This table holds calculated mean nearest-neighbour distance and band gap for 8 crystals that contain bismuth. The method was r2SCAN+D4, and the program was VASP 6.6.1. Mean atomic mass comes from the formula, not from the calculations.

```
crystal      structure  mean nearest-neighbour distance (Å)  band gap (eV)  mean atomic mass (u)
LaBi         rock salt                                3.320          0.000                   174
Bi3Se4            R-3m                                2.904          0.000                   135
RbBi2      cubic Laves                                3.590          0.000                   168
BiSBr             Pnma                                2.748          2.304                   107
Bi2Se            P-3m1                                3.003          0.000                   166
InBiS3             R3m                                2.661          1.513                    84
BiSbBr2O2         Imma                                2.520          1.914                    87
CsBi2      cubic Laves                                3.643          0.000                   184
```

A larger mean nearest-neighbour distance usually goes with a higher mean atomic mass in this table. Compare RbBi2 and LaBi. RbBi2 has the larger mean nearest-neighbour distance, 3.590 Å against 3.320 Å. Its mean atomic mass, 168 u, is still lower than the 174 u of LaBi. The mean nearest-neighbour distance spans from 2.520 Å for BiSbBr2O2 to 3.643 Å for CsBi2.